A table of calculated maximum atomic spin moment and maximum gap near the Fermi level for point defects in crystals that contain selenium

The table lists the maximum atomic spin moment and maximum gap near the Fermi level of 9 point defects in crystals that contain selenium, calculated with HSE06 in VASP 6.6.1. The geometries were taken from an earlier relaxation with PBEsol.

| crystal | crystal structure | defect | max. spin moment of an atom (μB) | max. gap near the Fermi level (eV) |
|---|---|---|---|---|
| Mg3Te2Se | Imm2 | Al-doped, cell of 30 atoms | 0.056 | 2.528 |
| Al2SeS | – | Al vacancy (next to 1 Al and 3 Se), sheet, cell of 35 atoms | 0.084 | 2.064 |
| PtSe2 | – | 14.3% In, sheet | 0.064 | 1.641 |
| SnSeS | – | 14.3% Cl, sheet | 0.097 | 1.604 |
| Cd2SeS | P3m1 | P-doped, cell of 36 atoms | 0.204 | 1.133 |
| HfSe2 | – | 7.14% Br, sheet | 0.118 | 1.131 |
| MnBi2Se4 | C2/m | Se vacancy (site 3 of 4), cell of 27 atoms | 4.444 | 0.875 |
| BiSbSe3 | – | Sb-on-Se antisite (next to 3 Sb), sheet, cell of 35 atoms | 0.115 | 0.635 |
| GaAgSe2 | I-42d | 25% Sb | 0.274 | 0.313 |

The calculations placed Al-doped Mg3Te2Se at the top of the range in maximum gap near the Fermi level, with 2.528 eV, and GaAgSe2 with 25% Sb at the bottom, with 0.313 eV. The maximum atomic spin moment tended to fall as the maximum gap near the Fermi level rose. One deviation concerned P-doped Cd2SeS and the Sb-on-Se antisite in BiSbSe3. Although P-doped Cd2SeS had the larger maximum gap near the Fermi level, with 1.133 eV against 0.635 eV, its maximum atomic spin moment (0.204 μB) was larger than that of the Sb-on-Se antisite in BiSbSe3 (0.115 μB).